Set out below are the electron affinity and ionisation energy of 14 sheets that contain germanium. Every value was calculated with VASP, using HSEsol. Before these calculations, the structures were relaxed using PBEsol.

```
crystal       electron affinity (eV)  ionisation energy (eV)
GeC                             2.51                    5.36
GeSn3TeSe4S3                    5.42                    6.34
GeSnPBr                         4.28                    5.51
Ge4TeSe3                        3.30                    4.41
GeSnSe2S2                       5.52                    6.57
CdGeBr4Cl2                      5.00                    7.99
Ge4Se3S                         3.14                    4.55
CdGeBr6                         5.18                    7.82
GeSnPI                          4.02                    5.46
CdGeCl6                         4.65                    8.70
GeS2                            3.75                    6.35
CdGeBr2Cl4                      4.83                    8.29
Ge4SeS3                         3.06                    4.72
GeTe                            3.38                    4.24
```

No crystal in the table exceeds GeSnSe2S2 in electron affinity (5.52 eV), and none falls below GeC (2.51 eV). A larger electron affinity tends to accompany a higher ionisation energy in this table. The tendency does not hold for GeSn3TeSe4S3 and CdGeCl6. Although the electron affinity of GeSn3TeSe4S3 is larger (5.42 eV as against 4.65 eV), its ionisation energy of 6.34 eV is lower than the 8.70 eV of CdGeCl6. Likewise, GeTe has a larger electron affinity than GeC (3.38 eV and 2.51 eV respectively), but the ionisation energy of GeTe, at 4.24 eV, is lower than that of GeC, at 5.36 eV. A mean electron affinity of 4.92 eV is found for the 4 crystals that contain cadmium, and one of 3.84 eV for the remaining crystals.